Listed below are the gap between filled and empty levels and outward shift of the neighbours of 15 point defects in crystals that contain tin. All values were calculated with PBE in GPAW.

| crystal | crystal structure | defect | gap between filled and empty levels (eV) | mean outward shift of neighbours (Å) |
|---|---|---|---|---|
| Si6Ge5Sn | P3m1 | Si vacancy (site 2 of 6), cell of 35 atoms | 0.00 | -0.54 |
| GeSnSe4 | – | Sn vacancy, sheet, cell of 35 atoms | 0.04 | -0.16 |
| Si11Sn | Cm | Sn-on-Si antisite (site 7 of 11), cell of 36 atoms | 0.08 | 0.16 |
| SiSnC2 | P3m1 | C vacancy (next to 3 Si and 1 Sn), cell of 31 atoms | 1.15 | 0.28 |
| PbSnS2 | R-3m | Sn-on-Pb antisite, cell of 28 atoms | 0.11 | -0.05 |
| Si2Ge3Sn | P3m1 | Sn vacancy (site 1 of 2), cell of 35 atoms | 0.00 | -0.57 |
| Cu2ZnSnSe4 | I-4 | Cu vacancy (site 1 of 2), cell of 31 atoms | 0.00 | -0.10 |
| Si4SnC5 | P3m1 | Sn-on-C antisite (site 5 of 5), cell of 30 atoms | 0.76 | 0.40 |
| HfSn2Se2S4 | – | Se vacancy (next to 3 Sn), sheet, cell of 26 atoms | 0.51 | 0.20 |
| SnSb2Te4 | – | Sn vacancy, sheet, cell of 27 atoms | 0.00 | -0.12 |
| Si5SnC6 | Cm | C vacancy (site 5 of 6), cell of 23 atoms | 0.00 | 0.02 |
| Cu2HgSnS4 | I-42m | S-on-Sn antisite, cell of 32 atoms | 0.04 | -0.01 |
| Si10GeSn | Cm | Si vacancy (site 7 of 10), cell of 23 atoms | 0.00 | -0.59 |
| SiGe2Sn | Cm | Ge-on-Si antisite (site 3 of 3), cell of 24 atoms | 0.00 | 0.04 |
| Rb2SnF6 | P-3 | Rb vacancy, cell of 26 atoms | 0.00 | 0.07 |

As a tendency, a larger outward shift of the neighbours is found together with a larger gap between filled and empty levels. The Sn vacancy in GeSnSe4 runs against this tendency: its gap between filled and empty levels is larger than that of the C vacancy in Si5SnC6 (0.04 eV vs. 0.00 eV), but its outward shift of the neighbours is smaller (-0.16 Å vs. 0.02 Å). The outward shift of the neighbours ranges from -0.59 Å for the Si vacancy in Si10GeSn to 0.40 Å for the Sn-on-C antisite in Si4SnC5. The mean outward shift of the neighbours is -0.36 Å for the 5 crystals that contain germanium and 0.09 Å for the others.